Ionisation energy and surface energy of films that contain oxygen

Using the unnamed code at the PBEsol level, we calculated the ionisation energy and surface energy of 18 films that contain oxygen. The values are listed below.

| crystal | crystal structure | film | ionisation energy (eV) | surface energy (J/m²) |
|---|---|---|---|---|
| HfO2(001) | rutile | 4.8 Å | 4.7 | 2.39 |
| GaCuO2(100) | Pna2_1 | 8.0 Å | 5.2 | 0.76 |
| SrBiSbO6(11-20) | P312 | 5.4 Å | 6.6 | 0.98 |
| MgO(10-10) | P6_3/mmc | 15.1 Å | 5.3 | 1.15 |
| Y2O3(0001) | P-3m1 | 17.4 Å | 6.4 | 0.87 |
| Ca4As2O(100) | I4/mmm | 4.5 Å | 3.2 | 0.77 |
| PaYO4(110) | I4_1/amd | 5.7 Å | 4.6 | 1.39 |
| Li2ScInO4(100) | I-4m2 | 4.2 Å | 5.4 | 0.84 |
| Sr2ScBiO6(11-20) | R-3 | 11.6 Å | 6.0 | 1.11 |
| NaTaO3(11-20) | R3c | 8.2 Å | 6.5 | 1.31 |
| In2O3(010) | Pbcn | 8.3 Å | 6.4 | 1.42 |
| V2O5(100) | Pmmn | 5.3 Å | 8.3 | 0.32 |
| HfSiO4(010) | Cmmm | 9.8 Å | 6.8 | 1.50 |
| Li2O(001) | Pnma | 14.6 Å | 3.8 | 0.68 |
| SiGeO4(110) | I4_1md | 8.6 Å | 8.4 | 1.10 |
| MgZnO2(010) | Pmc2_1 | 16.8 Å | 5.2 | 1.31 |
| SiO2(100) | P4_32_12 | 5.0 Å | 8.6 | 0.67 |
| TeO2(100) | P4_12_12 | 12.1 Å | 5.7 | 0.47 |

The highest surface energy here is that of HfO2(001), 2.39 J/m², and the lowest is found for V2O5(100), 0.32 J/m². In this table there is no clear relation between the surface energy and the ionisation energy. The surface energy hardly distinguishes Sr2ScBiO6(11-20) from SiGeO4(110), with 1.11 J/m² against 1.10 J/m². The ionisation energy, by contrast, is 6.0 eV for Sr2ScBiO6(11-20) and 8.4 eV for SiGeO4(110).